**Computed surface energy and work function in films with (010) faces that contain magnesium**

The table below lists the surface energy and work function of 8 films with (010) faces that contain magnesium. I calculated all values with PBE in Quantum ESPRESSO 7.5.

```
crystal       crystal structure    film  surface energy (J/m²)  work function (eV)
BaSrMg2(010)                 Cm   8.1 Å                    0.5                 2.7
MgZnO2(010)                Cmmm  11.8 Å                    3.0                 5.0
MgZn3O4(010)               Amm2   4.0 Å                    2.6                 5.6
Mg5Cd(010)                 C2/m  14.3 Å                    0.7                 3.4
MgCu2O3(010)               Pmmn   9.5 Å                    1.2                 5.5
Li3Mg2(010)                C2/m   9.6 Å                    0.6                 3.3
Ca6MgAu(010)               C2/m   8.7 Å                    0.4                 2.8
MgAl2(010)                 Cmmm  18.9 Å                    0.8                 3.8
```

No crystal in the table has a work function above that of MgZn3O4(010) (5.6 eV) or below that of BaSrMg2(010) (2.7 eV). As a rule, where the surface energy is higher, the work function is larger too.

Among the exceptions I count BaSrMg2(010) and Ca6MgAu(010). Here the crystal with the higher surface energy, BaSrMg2(010) (0.5 J/m² against 0.4 J/m²), has the smaller work function (2.7 eV against 2.8 eV). A mean work function of 5.4 eV holds for the 3 crystals that contain oxygen, and one of 3.2 eV for all others.